## Maximum atomic spin moment and maximum gap near the Fermi level for a set of point defects in crystals that contain oxygen

The table lists the maximum atomic spin moment and maximum gap near the Fermi level of 14 point defects in crystals that contain oxygen, calculated with RPBE in VASP. These calculations use structures that had already been relaxed with PBE.

| crystal | crystal structure | defect | max. spin moment of an atom (μB) | max. gap near the Fermi level (eV) |
|---|---|---|---|---|
| ZnRh2O4 | spinel | Rh vacancy, cell of 55 atoms | 0.103 | 0.5 |
| Li2PNO6 | R32 | 25% Pt | 0.927 | 0.5 |
| Ba2ScTaO6 | Amm2 | 16.7% P | 0.323 | 0.8 |
| Sc2O3 | R-3c | As-doped, cell of 40 atoms | 0.333 | 1.4 |
| ScIn3O6 | R3 | In vacancy (site 1 of 3), cell of 29 atoms | 0.459 | 1.9 |
| Al2P3H3O9 | P6_3/m | Cl-doped, cell of 34 atoms | 0.282 | 2.6 |
| Na2TaNbO6 | R3 | Nb vacancy, cell of 39 atoms | 0.671 | 3.0 |
| HfO2 | P2_1/c | Bi-doped, cell of 24 atoms | 0.168 | 3.3 |
| Zr3HfO8 | Pmm2 | Nb-doped, cell of 48 atoms | 0.742 | 3.4 |
| Be2Al3GaO8 | Pm | Cd-doped, cell of 42 atoms | 0.463 | 3.4 |
| YTaO4 | P2/c | H interstitial, cell of 25 atoms | 0.438 | 3.6 |
| SiO2 | P4_12_12 | Si vacancy, cell of 23 atoms | 0.768 | 4.0 |
| LuScSi2O7 | C2 | Cd-doped, cell of 44 atoms | 0.120 | 4.6 |
| NaAlO2 | R-3m | Na-on-Al antisite, +1.2% biaxial strain in the (0001) plane, cell of 28 atoms | 0.199 | 4.7 |

The maximum atomic spin moment does not rise or fall with the maximum gap near the Fermi level in any consistent manner here.